### Point defects in crystals that contain nitrogen: outward shift of the neighbours and density of states near the Fermi level

For this report, 17 point defects in crystals that contain nitrogen were studied. Their outward shift of the neighbours and density of states near the Fermi level, as calculated with PBE in VASP 6.6.1, are shown in the table.

```
crystal,crystal structure,defect,mean outward shift of neighbours (Å),DOS within 0.4 eV of the Fermi level (states/eV per atom)
GaInAsN,R3m,"N vacancy, −1% biaxial strain in the (0001) plane, cell of 27 atoms",-0.572,0.2
Ti2NbN3,I4/mmm,"N vacancy (next to 4 Nb and 2 Ti), cell of 29 atoms",-0.064,0.5
AlInSbN,P3m1,"Sb-on-Al antisite, cell of 36 atoms",-0.052,0.3
ZnSnN2,P-6m2,"N vacancy (next to 3 Sn and 2 Zn), cell of 31 atoms",-0.031,0.2
Hf5N5O2,C2/m,"O vacancy, cell of 35 atoms",-0.015,0.1
WMo7N8,Cm,"Mo vacancy (site 3 of 5), cell of 31 atoms",-0.006,0.5
Hf4C3N,R-3m,"N-on-C antisite (site 2 of 2), cell of 32 atoms",0.010,0.2
CrWMo2N4,P-3m1,"Mo-on-Cr antisite, cell of 32 atoms",0.050,0.5
TaMoN2,P-3m1,"Mo vacancy, cell of 35 atoms",0.051,0.3
TaNbN2,P-3m1,"Ta vacancy, +1.2% biaxial strain in the (0001) plane, cell of 31 atoms",0.053,0.3
Ti4C3N,R-3m,"Ti vacancy (next to 3 C and 3 N), cell of 31 atoms",0.073,0.2
AlB4PN4,R3m,"N vacancy (site 1 of 4), cell of 39 atoms",0.075,0.1
MoSiN2,P3m1,"Mo vacancy, cell of 35 atoms",0.086,0.2
ZrHf4NbN6,P3m1,"Hf vacancy (site 4 of 4), cell of 35 atoms",0.101,0.3
Hf2TiCN2,P3m1,"N vacancy (site 1 of 4), cell of 35 atoms",0.101,0.3
TiN,I4/mmm,"N vacancy, +3.6% biaxial strain in the (001) plane, cell of 31 atoms",0.122,0.5
B8PN7,Cm,"P-on-B antisite (site 4 of 8), cell of 48 atoms",0.134,0.0
```

The outward shift of the neighbours and the density of states near the Fermi level do not seem to be related in any clear way for these crystals. Of the crystals in the table, the P-on-B antisite in B8PN7 has the largest outward shift of the neighbours, at 0.134 Å, and the N vacancy in GaInAsN has the smallest outward shift of the neighbours, at -0.572 Å.